### Change in volume per atom and distance to the site's neighbours of lead-doped crystals

Listed below are change in volume per atom and distance to the site's neighbours of 9 lead-doped crystals. Every value was calculated with PET-OMat-S using UPET 0.3.1.

| crystal | crystal structure | defect | change in volume (%) | mean distance to neighbours (Å) |
|---|---|---|---|---|
| GaAs | wurtzite | Pb-doped, cell of 36 atoms | 2.324 | 2.74 |
| TiS | WC type | Pb-doped, cell of 36 atoms | 3.987 | 2.71 |
| MnAl12 | Im-3 | Pb-doped, cell of 26 atoms | 3.367 | 2.94 |
| TlI | I4/mmm | Pb-doped, +1% biaxial strain in the (001) plane, cell of 32 atoms | -0.215 | 3.32 |
| CuInS2 | I-42d | Pb-doped, cell of 32 atoms | 4.907 | 2.80 |
| Sc2InN3 | P-3m1 | Pb-doped, cell of 36 atoms | 1.291 | 2.40 |
| AlFe2BiO6 | R3 | Pb-doped, cell of 40 atoms | -0.397 | 2.29 |
| CrAgSe2 | R3m | Pb-doped, +1% biaxial strain in the (0001) plane, cell of 28 atoms | 3.239 | 2.97 |
| GaFe3O6 | R3 | Pb-doped, cell of 40 atoms | 2.909 | 2.20 |

At the top of the range, Pb-doped TlI reaches a distance to the site's neighbours of 3.32 Å. At the bottom stands Pb-doped GaFe3O6 with 2.20 Å. In this table the distance to the site's neighbours and the change in volume per atom show no clear relation.